**Exercise: maximum gap near the Fermi level and maximum atomic spin moment of silicon vacancies**

We consider 8 silicon vacancies. For each of them, maximum gap near the Fermi level and maximum atomic spin moment were calculated with r2SCAN, using VASP. The crystal structures were relaxed beforehand with PBEsol.

| crystal | crystal structure | defect | max. gap near the Fermi level (eV) | max. spin moment of an atom (μB) |
|---|---|---|---|---|
| Si3GeO8 | Cmmm | Si vacancy (site 2 of 2), cell of 23 atoms | 4.413 | 0.56 |
| SiO2 | Fddd | Si vacancy, cell of 35 atoms | 4.009 | 0.85 |
| Si2GeSnO8 | C2/m | Si vacancy, cell of 35 atoms | 2.829 | 0.58 |
| Si2GeN4 | Cc | Si vacancy (site 1 of 2), cell of 27 atoms | 2.370 | 0.53 |
| SnSiO4 | Cmmm | Si vacancy, +2% biaxial strain in the (001) plane, cell of 23 atoms | 2.131 | 0.56 |
| Si3Ge3N8 | R3 | Si vacancy, cell of 27 atoms | 1.832 | 0.56 |
| Si5GeN8 | R-3m | Si vacancy (4-fold site), cell of 27 atoms | 1.663 | 0.51 |
| Si4GeSnN8 | Pm | Si vacancy (site 1 of 4), cell of 27 atoms | 1.406 | 0.80 |

Look at the column for the maximum gap near the Fermi level. Its largest entry, 4.413 eV, is that of the Si vacancy in Si3GeO8. Its smallest entry, 1.406 eV, is that of the Si vacancy in Si4GeSnN8. Does the maximum gap near the Fermi level follow the maximum atomic spin moment? For these crystals, no clear pattern emerges. Consider only the 4 crystals that contain oxygen. Their mean maximum gap near the Fermi level comes to 3.346 eV. The remaining crystals give a mean of 1.818 eV.